### Computed net spin moment per atom and work function for films that contain iron

The table that follows reports the net spin moment per atom and work function of 9 films that contain iron, each calculated with LDA in SIESTA. The crystal structures used here had been relaxed beforehand with a different method, PBE.

```
crystal,crystal structure,film,net moment per atom (μB),work function (eV)
Fe6CoCu(010),–,"8 Å, Cu at the surface",2.1,4.82
Fe2CoPt(010),Immm,8.5 Å,2.0,5.16
Fe2Co5(100),C2/m,11.8 Å,1.9,4.13
Fe3Ni2(0001),R-3m,12.3 Å,1.9,3.69
FeNi(101),P4/mmm,8.2 Å,1.7,5.04
Fe2As(100),P4/nmm,5.5 Å,1.6,4.63
FeTe(10-10),NiAs type,14.3 Å,1.1,4.83
FeSiO3(001),C2/c,7.5 Å,0.8,5.30
TiFe2Mo(110),P4/mmm,6.3 Å,0.1,4.37
```

The largest work function in the table belongs to FeSiO3(001) (5.30 eV), and the smallest belongs to Fe3Ni2(0001) (3.69 eV). Within this table, the net spin moment per atom and the work function show no clear relation to each other.